Using FLEUR MaX-R8.1 and the LDA (VWN) method, we computed the net spin moments per atom for 18 crystals of three elements, and the table gathers them in one place. Before these calculations, each structure was relaxed with another method, PBE. Only the mean atomic mass does not come from the calculations, since it is determined by the formula.

| crystal | structure | mean atomic mass (u) | net moment per atom (μB) |
|---|---|---|---|
| NiCuPt2 | P-6m2 | 128 | 0.26 |
| HfFeNi | Imma | 98 | 0.45 |
| Fe3Pd2Pt | P4/mmm | 96 | 1.62 |
| MnCo2Au | Pmm2 | 92 | 1.72 |
| MnNi2Au | Pmm2 | 92 | 1.15 |
| FeNi2Pt | P2/m | 92 | 1.11 |
| Fe2NiPt | P4/mmm | 91 | 1.62 |
| EuZnS2 | R-3m | 70 | 1.75 |
| MnCo2Pd | P4mm | 70 | 1.81 |
| EuCo2Si2 | I4/mmm | 65 | 1.36 |
| HfCrN2 | P4/mmm | 65 | 0.70 |
| Fe2CoCu | P2/m | 59 | 1.62 |
| MnFe2Ni9 | P4/mmm | 58 | 1.18 |
| Fe2CoNi | R3m | 57 | 1.79 |
| MnFe2Co | Pmmm | 56 | 0.00 |
| MgFeCo2 | Heusler | 50 | 1.19 |
| BaMnO3 | P6_3/mmc | 48 | 0.59 |
| TiCrN2 | P4/mmm | 32 | 0.60 |

The largest net spin moment per atom belongs to MnCo2Pd (1.81 μB), while MnFe2Co has the smallest (0.00 μB). The net spin moment per atom does not appear to follow the mean atomic mass in any clear way for this set of crystals.